## Computed change in volume per atom and distance to the site's neighbours of point defects in crystals that contain niobium

Calculations with PBEsol in Quantum ESPRESSO 7.5 give the change in volume per atom and distance to the site's neighbours of 10 point defects in crystals that contain niobium. The table collects the results.

| crystal | crystal structure | defect | change in volume (%) | mean distance to neighbours (Å) |
|---|---|---|---|---|
| LiNbO2 | Cmcm | 25% N, −1% biaxial strain in the (11-20) plane | 2.091 | 2.0790 |
| TaNbAs2 | Imm2 | 20% Zr | 1.346 | 2.6519 |
| TiNbSi4 | Pmma | 12.5% Ga | 1.034 | 2.7547 |
| Nb2AsC | P6_3/mmc | 25% B | 0.890 | 2.2662 |
| Nb2AsP | Cm | 5.56% Hf | 0.652 | 2.6056 |
| HfNbO4 | P-4m2 | Ta-doped, cell of 24 atoms | 0.502 | 1.9062 |
| Nb3W3C5 | Cm | 11.1% Sc | 0.114 | 2.1984 |
| TaNbP2 | Pmm2 | 6.25% S | -0.243 | 2.5187 |
| NbAs | I4_1md | 10% Mo | -0.909 | 2.5804 |
| Sr2TiNbO6 | I4/m | Sc-doped, cell of 30 atoms | -1.841 | 2.6854 |

In this table, the change in volume per atom and the distance to the site's neighbours show no clear relation. Among these crystals, the change in volume per atom of LiNbO2 with 25% N is largest, namely 2.091 %. That of Sc-doped Sr2TiNbO6 is smallest, namely -1.841 %.